Using VASP 6.6.1 with LAK, we calculated the electron affinity, band gap and ionisation energy of 10 films with (11-20) faces. The results are tabulated here. The structures used here come from relaxations with r2SCAN.

```
crystal          crystal structure              film  electron affinity (eV)  band gap (eV)  ionisation energy (eV)
RbAsF6(11-20)                  R-3             7.6 Å                     3.3            6.8                   10.05
Zn2BeS3(11-20)                P3m1             7.3 Å                     2.8            3.8                    6.60
AlSb(11-20)               wurtzite             4.4 Å                     3.6            1.8                    5.46
HgCdTe2(11-20)                P3m1             9.2 Å                     3.9            1.4                    5.37
NaInSe2(11-20)                R-3m             9.9 Å                     3.6            1.7                    5.24
MgBe2As2(11-20)              P-3m1             7.5 Å                     3.5            1.5                    5.00
Si3Sn(11-20)                  P3m1  10.0 Å, H-capped                     3.1            1.6                    4.75
ScGaN2(11-20)                 P3m1             6.7 Å                     2.4            2.3                    4.63
CaGaGeH(11-20)                P3m1             6.2 Å                     3.7            0.5                    4.23
Cs2PtC2(11-20)               P-3m1            11.5 Å                     1.0            0.9                    1.84
```

Crystals with a larger band gap tend to have a higher ionisation energy as well. For ScGaN2(11-20) and HgCdTe2(11-20), the trend is reversed: 2.3 eV against 1.4 eV in band gap, but 4.63 eV against 5.37 eV in ionisation energy, so the ionisation energy of ScGaN2(11-20) is lower. We find the lowest ionisation energy for Cs2PtC2(11-20), 1.84 eV, and the highest for RbAsF6(11-20), 10.05 eV.